The table below lists the Poisson's ratio and mean nearest-neighbour distance of 12 crystals of two elements, calculated with r2SCAN+rVV10 in VASP.

| crystal | structure | Poisson's ratio | mean nearest-neighbour distance (Å) |
|---|---|---|---|
| Si5C3 | P-43m | 0.1904 | 1.99 |
| CdF2 | fluorite | 0.3623 | 2.33 |
| Al2Cu | antifluorite | 0.2518 | 2.48 |
| InAs | Pa-3 | 0.2757 | 2.62 |
| ScS | NiAs type | 0.2308 | 2.62 |
| NbRu3 | Cu3Au type | 0.2961 | 2.73 |
| ScSe | NiAs type | 0.2497 | 2.74 |
| VTe2 | Pa-3 | 0.2097 | 2.81 |
| ScTe | NiAs type | 0.2635 | 2.94 |
| SnSe | NiAs type | 0.2983 | 3.01 |
| CsH | rock salt | 0.2366 | 3.15 |
| LaIn | CsCl type | 0.3111 | 3.41 |

The upper end of the Poisson's ratio range was 0.3623, for CdF2. The lower end was 0.1904, for Si5C3. Across these crystals, the Poisson's ratio gave no useful indication of the mean nearest-neighbour distance. For ScS 0.2308, ScSe 0.2497, ScTe 0.2635, with one element moving down its group, each step gave a higher Poisson's ratio.